**Calculated formation energy, effective hole mass and mean nearest-neighbour distance for crystals that contain barium**

This table lists formation energy, effective hole mass and mean nearest-neighbour distance for 7 crystals that contain barium, all calculated with r2SCAN in GPAW 26.7.0.

| crystal | structure | formation energy (eV/atom) | hole mass (mₑ) | mean nearest-neighbour distance (Å) |
|---|---|---|---|---|
| Ba2ScTaO6 | Pmm2 | -3.4192 | 1.628 | 2.16 |
| BaSn2PbO6 | Amm2 | -2.0082 | 1.401 | 2.16 |
| Ba2ZrSnO6 | P4/mmm | -3.0347 | 1.291 | 2.24 |
| Ba2ZrSnO6 | Fm-3m | -3.0506 | 1.191 | 2.25 |
| BaAg2S2 | I4/mmm | -1.0339 | 0.950 | 2.82 |
| BaPdTe | I4_1md | -1.3402 | 0.266 | 2.99 |
| Ba2AgSb | Heusler | -0.8500 | 0.219 | 3.62 |

Formation energy and effective hole mass mostly pull in opposite directions in this table. BaSn2PbO6 and Ba2ZrSnO6 (Fm-3m) don't follow the trend. The formation energy of BaSn2PbO6 is -2.0082 eV/atom, that of Ba2ZrSnO6 (Fm-3m) -3.0506 eV/atom, yet BaSn2PbO6 has the larger effective hole mass: 1.401 mₑ against 1.191 mₑ. Averaged over the 4 crystals that contain oxygen, formation energy comes to -2.8782 eV/atom. For all the others it's -1.0747 eV/atom.